Elastic constant C11, Young's modulus and formation energy computed for crystals of space group P4/mmm that contain nitrogen

For 14 crystals of space group P4/mmm that contain nitrogen, the table reports elastic constant C11, Young's modulus and formation energy as obtained from calculations with PET-OMat-S. These calculations were carried out in UPET.

| crystal | C11 (GPa) | Young's modulus (GPa) | formation energy (eV/atom) |
|---|---|---|---|
| ZrHfCN | 450 | 404.4 | -1.4302 |
| LuAlN2 | 411 | 366.0 | -1.2819 |
| YHfN2 | 373 | 348.2 | -1.7563 |
| NbAlCN | 471 | 321.4 | -0.5304 |
| Sc3InN4 | 377 | 304.6 | -1.3837 |
| TiNb2N3 | 421 | 272.6 | -1.1863 |
| Y3InN4 | 293 | 249.4 | -1.2679 |
| Ti2SnBrN3 | 329 | 190.0 | -0.6457 |
| LaInN2 | 194 | 150.4 | -0.4467 |
| VWN2 | 396 | 144.6 | -0.4479 |
| La2PN | 157 | 128.9 | -1.2206 |
| Mo2SiN | 284 | 122.7 | 0.4436 |
| Mg6Zn2PN | 101 | 63.9 | -0.1156 |
| Mg6Zn2GaN | 90 | 41.5 | 0.0533 |

At 404.4 GPa, the Young's modulus of ZrHfCN is the highest in the set. At 41.5 GPa, that of Mg6Zn2GaN is the lowest. In most cases, a higher formation energy goes with a lower Young's modulus. The trend does not hold for NbAlCN relative to Y3InN4. The formation energy is higher for NbAlCN (-0.5304 eV/atom) than for Y3InN4 (-1.2679 eV/atom). The Young's modulus of NbAlCN (321.4 GPa) is nonetheless higher than that of Y3InN4 (249.4 GPa). Ti2SnBrN3 likewise breaks the pattern relative to La2PN. It has the higher formation energy of the two, -0.6457 eV/atom compared with -1.2206 eV/atom. Its Young's modulus is nonetheless higher, 190.0 GPa compared with 128.9 GPa.